This table records the band gap, maximum zone-centre phonon frequency without LO shift and volume per atom calculated for 17 crystals that contain sulfur. The unnamed code was used with r2SCAN throughout.

\begin{tabular}{lrrrr}
\hline
crystal & structure & band gap (eV) & max. phonon at Γ, no LO shift (cm⁻¹) & volume per atom (Å³) \\
\hline
GaInCu2S4 & I-4 & 0.794 & 341.03 & 19.9 \\
CdAu2PbTeS3 & Cm & 0.000 & 269.14 & 27.2 \\
CuCSN & R3m & 2.381 & 2200.47 & 17.0 \\
Cd3Hg2Se2S3 & R3m & 0.198 & 284.40 & 27.0 \\
CuInS2 & R3m & 0.000 & 343.10 & 21.2 \\
HfTiSi2S8 & I-4m2 & 1.065 & 602.61 & 20.1 \\
ZrTiS4 & P2/c & 0.457 & 408.10 & 22.1 \\
Zn2Hg2TeS3 & P3m1 & 0.000 & 318.83 & 24.7 \\
ThS2 & Pnma & 1.415 & 333.75 & 22.6 \\
AlGaCu2S4 & I-42m & 1.307 & 446.75 & 18.4 \\
Ca5SeS4 & C2/m & 2.662 & 279.98 & 23.7 \\
CdSbS2Br & C2/m & 1.861 & 324.88 & 25.3 \\
LiHS & Ama2 & 3.944 & 2660.26 & 15.7 \\
ZnHgTeS & P-4m2 & 0.293 & 265.76 & 27.0 \\
HgSO4 & F-43m & 2.290 & 1125.41 & 25.0 \\
SrZrAg2S4 & Cmm2 & 1.065 & 347.03 & 22.2 \\
Mg2ZnSe2S & I-4m2 & 2.753 & 342.45 & 23.9 \\
\hline
\end{tabular}

In most cases, a higher maximum zone-centre phonon frequency without LO shift went with a smaller volume per atom. HgSO4 and GaInCu2S4 went against this. With a maximum zone-centre phonon frequency without LO shift of 1125.41 cm⁻¹, HgSO4 exceeded GaInCu2S4, at 341.03 cm⁻¹, yet the volume per atom of HgSO4 was 25.0 Å³ and thus larger than the 19.9 Å³ of GaInCu2S4. Of the crystals in the table, LiHS had the highest maximum zone-centre phonon frequency without LO shift, at 2660.26 cm⁻¹, and ZnHgTeS the lowest, at 265.76 cm⁻¹.